The table below lists the mean nearest-neighbour distance and work function of 11 films with (001) faces that contain carbon, all calculated with PBE in CP2K 2026.2.

```
crystal        crystal structure                    film  mean nearest-neighbour distance (Å)  work function (eV)
ScZr2C3(001)              I4/mmm                   6.9 Å                                2.289               4.566
HfC(001)               rock salt                  11.5 Å                                2.264               4.276
NbInC2(001)                    –  9 Å, In at the surface                                2.235               3.309
HfNbC2(001)                    –  9 Å, Hf at the surface                                2.217               3.515
NbC(001)                       –  9 Å, Nb at the surface                                2.144               3.680
TiC(001)               rock salt                  12.9 Å                                2.124               4.534
Ti2NbCN2(001)               Immm                  18.3 Å                                2.121               3.137
Ta2VC3(001)                 Immm                   9.2 Å                                2.117               4.003
Hf3V2C5(001)                   –  12 Å, V at the surface                                2.113               4.499
Ni3B2C(001)                    –   9 Å, C at the surface                                1.886               5.098
Co2C(001)                   Pnnm                   7.1 Å                                1.863               4.518
```

In the mean nearest-neighbour distance column the two ends are ScZr2C3(001) and Co2C(001): ScZr2C3(001) has the largest mean nearest-neighbour distance with 2.289 Å, and Co2C(001) the smallest mean nearest-neighbour distance with 1.863 Å. The work function does not follow the mean nearest-neighbour distance in any clear way across these crystals. TiC(001) and Ti2NbCN2(001) have almost the same mean nearest-neighbour distance, 2.124 Å and 2.121 Å, but their work function differs clearly, 4.534 eV against 3.137 eV.